Below are the mean nearest-neighbour distance, density of states near the Fermi level, surface energy and work function of 7 films that contain hafnium, all calculated in the unnamed plane-wave code at the PBEsol level.

| crystal | crystal structure | film | mean nearest-neighbour distance (Å) | DOS within 0.2 eV of the Fermi level (states/eV per atom) | surface energy (J/m²) | work function (eV) |
|---|---|---|---|---|---|---|
| HfTiNbN3(11-20) | P3m1 | 6.2 Å | 2.048 | 0.535 | 2.8 | 3.273 |
| Hf2Ta3(001) | C2/m | 5.8 Å | 2.717 | 1.245 | 2.4 | 3.478 |
| Hf2NbVN4(010) | Cm | 4.7 Å | 2.055 | 0.650 | 2.8 | 3.742 |
| Hf2Ti2C3N(11-20) | R-3m | 4.7 Å | 2.137 | 0.428 | 3.7 | 3.781 |
| HfN(10-10) | NiAs type | 13.5 Å | 2.220 | 0.339 | 2.4 | 3.796 |
| Hf2TiN3(100) | P2_1/m | 5.4 Å | 2.008 | 0.457 | 3.0 | 4.022 |
| HfCu2P2(0001) | P-3m1 | 18.2 Å | 2.322 | 0.150 | 0.8 | 4.564 |

Of all entries, Hf2Ta3(001) has the largest mean nearest-neighbour distance, at 2.717 Å, while Hf2TiN3(100) has the smallest, at 2.008 Å. Broadly, surface energy and mean nearest-neighbour distance run opposite, so a higher surface energy usually means a smaller mean nearest-neighbour distance. The trend fails for Hf2Ti2C3N(11-20) against HfTiNbN3(11-20). With the higher surface energy (3.7 J/m² against 2.8 J/m²), Hf2Ti2C3N(11-20) has the larger mean nearest-neighbour distance (2.137 Å against 2.048 Å).